### Crystals of two elements and their bulk modulus and mean nearest-neighbour distance

Listed here are 15 crystals of two elements with their bulk modulus and mean nearest-neighbour distance. The values come from calculations with MACE-MPA-0+D3(BJ), run in MACE 0.3.16.

```
crystal            bulk modulus (GPa)  mean nearest-neighbour distance (Å)
TiO2 (P4_2/mnm)                 208.2                                1.953
ZnO (P4_2/mnm)                  117.5                                1.957
HfO2 (Pca2_1)                   221.7                                2.068
HfO2 (P2_1/c)                   194.1                                2.073
TiO2 (fluorite)                 255.7                                2.078
SiS2 (P4_2/nmc)                  33.2                                2.154
CdO (zinc blende)                94.5                                2.213
BSb (zinc blende)               140.1                                2.280
LiCl (wurtzite)                  25.7                                2.356
GaP (zinc blende)                82.9                                2.359
ThS3 (P2_1/m)                    45.4                                2.468
Sc2Se3 (R-3m)                    33.6                                2.638
CdS (rock salt)                  81.8                                2.717
CdTe2 (Pa-3)                     42.0                                2.835
CsF (rock salt)                  24.0                                3.014
```

Crystals with a larger mean nearest-neighbour distance tend to have a lower bulk modulus. GaP runs against this tendency: its mean nearest-neighbour distance of 2.359 Å is larger than that of SiS2 (2.154 Å), yet its bulk modulus, 82.9 GPa, is higher than the 33.2 GPa of SiS2. Likewise, CdS has a larger mean nearest-neighbour distance than LiCl (2.717 Å compared with 2.356 Å), while its bulk modulus is higher, at 81.8 GPa against 25.7 GPa. Between TiO2 (P4_2/mnm), at 1.953 Å, and CsF, at 3.014 Å, lie all other mean nearest-neighbour distances of the table.